Crystals that contain tungsten, with calculated density of states near the Fermi level and formation energy

Listed below are 10 crystals that contain tungsten together with their density of states near the Fermi level and formation energy. The values come from r2SCAN calculations performed in VASP. The mean atomic mass given in the table is derived from the composition alone.

```
crystal    structure  DOS within 0.2 eV of the Fermi level (states/eV per atom)  formation energy (eV/atom)  mean atomic mass (u)
HfWSiGe       P2_1/m                                                       0.39                      -0.216                 115.8
TaCo3Ru3W       P4mm                                                       0.78                      -0.011                 105.6
Ru3W            R-3m                                                       1.42                       0.415                 121.8
AlWC2           P3m1                                                       0.42                       0.205                  58.7
TiWGe           C2/m                                                       0.36                      -0.193                 101.4
Ag3W4           Fmm2                                                       0.55                       0.436                 151.3
HfWN              Cm                                                       0.29                      -0.887                 125.4
TaPtIrW         Pmm2                                                       0.64                      -0.430                 188.0
RuWN          P4/nmm                                                       0.68                      -0.072                  99.6
TiWN2          P-6m2                                                       0.16                      -0.981                  64.9
```

Crystals with a higher density of states near the Fermi level tend to have a higher formation energy as well, although the trend is not without exceptions. The trend does not hold for TaCo3Ru3W and Ag3W4. Although the density of states near the Fermi level of TaCo3Ru3W is higher (0.78 states/eV per atom compared with 0.55 states/eV per atom), its formation energy of -0.011 eV/atom is lower than the 0.436 eV/atom of Ag3W4. Another exception concerns TaPtIrW and AlWC2. Although the density of states near the Fermi level of TaPtIrW (0.64 states/eV per atom) is higher than that of AlWC2 (0.42 states/eV per atom), the formation energy of TaPtIrW (-0.430 eV/atom) is lower than that of AlWC2 (0.205 eV/atom). The highest formation energy in the table belongs to Ag3W4 (0.436 eV/atom), and the lowest to TiWN2 (-0.981 eV/atom).